## Calculated net spin moment per atom and band gap on the k-point mesh for crystals of four elements

For this report, 10 crystals of four elements were studied. Their net spin moment per atom and band gap on the k-point mesh, as calculated with PBE+U in VASP 6.6.1, are shown in the table. A gap below 0.1 eV counts as zero. It should be said that the mean atomic mass is taken from the formula and not from the calculations.

```
crystal      structure  net moment per atom (μB)  mean atomic mass (u)  gap on the k-point mesh (eV)
SrYV2O6         Pmn2_1                     0.000                 37.44                           0.0
Mn2InMo4O17      P-3m1                     0.357                 36.69                           0.0
Li2MnCoF7         C2/m                     0.273                 23.70                           1.1
Rb2VAuF8          Immm                     0.167                 47.57                           1.3
YMn3Fe4O12        Immm                     0.200                 33.45                           1.3
LiLa4CrO8         Cmmm                     0.000                 53.04                           1.9
Ca2YFe3O8       P4/mmm                     0.000                 33.18                           2.0
V2MnP4O14          P-1                     0.429                 24.03                           2.0
La3GdBr4O4        P4mm                     0.583                 79.80                           4.0
CsKNiF4         P4/mmm                     0.000                 43.81                           5.1
```

Taking only the 3 crystals that contain yttrium, the mean net spin moment per atom comes out as 0.067 μB, compared with 0.258 μB for the remaining ones. In this table, there is no clear relation between the net spin moment per atom and the mean atomic mass. Whether all of these crystals can be made is not something these calculations can show. Some of them exist only on paper.